**Computed minimum optical phonon frequency and minimum direct gap of crystals that contain zirconium**

We look at 11 crystals that contain zirconium in this table. The minimum optical phonon frequency and minimum direct gap were calculated with r2SCAN, using the unnamed code. Unlike the other columns, the mean atomic mass depends only on the formula.

| crystal | structure | min. optical phonon at Γ (cm⁻¹) | minimum direct gap (eV) | mean atomic mass (u) |
|---|---|---|---|---|
| ZrAl2PbO6 | R32 | −229.5 | 3.08 | 44.8 |
| ZrS2 | Fd-3m | 59.6 | 0.79 | 51.8 |
| Zr2SN2 | P6_3/mmc | 71.2 | 1.97 | 48.5 |
| ZrZnF6 | R-3 | 81.4 | 6.78 | 33.8 |
| ZrHfSi2O8 | C222 | 97.0 | 4.11 | 37.8 |
| Zr3HfO8 | P-42m | 84.5 | 4.81 | 48.3 |
| Ba3ZrHf2O9 | P-3m1 | 89.5 | 4.17 | 66.9 |
| Ba3ZrPb2O9 | P-3m1 | −32.1 | 1.51 | 70.8 |
| MgZrTiO5 | Cmc2_1 | 96.3 | 3.82 | 30.4 |
| ZrTiSi2O8 | Immm | 54.9 | 1.76 | 26.9 |
| Mg2ZrTiO6 | P4/mmm | −296.9 | 1.72 | 28.4 |

The largest minimum direct gap belongs to ZrZnF6 (6.78 eV). The smallest minimum direct gap belongs to ZrS2 (0.79 eV). In most cases a higher minimum optical phonon frequency goes with a larger minimum direct gap.

Compare ZrS2 with ZrAl2PbO6. The minimum optical phonon frequency is 59.6 cm⁻¹ for ZrS2 and −229.5 cm⁻¹ for ZrAl2PbO6. By the tendency, you would expect the opposite of what we find: the minimum direct gap of ZrS2 is smaller, 0.79 eV against 3.08 eV. Compare ZrHfSi2O8 with ZrZnF6 as well. For ZrHfSi2O8, the minimum optical phonon frequency is higher: 97.0 cm⁻¹ against 81.4 cm⁻¹. The minimum direct gap of ZrHfSi2O8 is smaller all the same, with 4.11 eV against 6.78 eV. In the phonon table, watch for negative numbers. Each one stands for an imaginary frequency. If any appear, the structure is not stable in this form.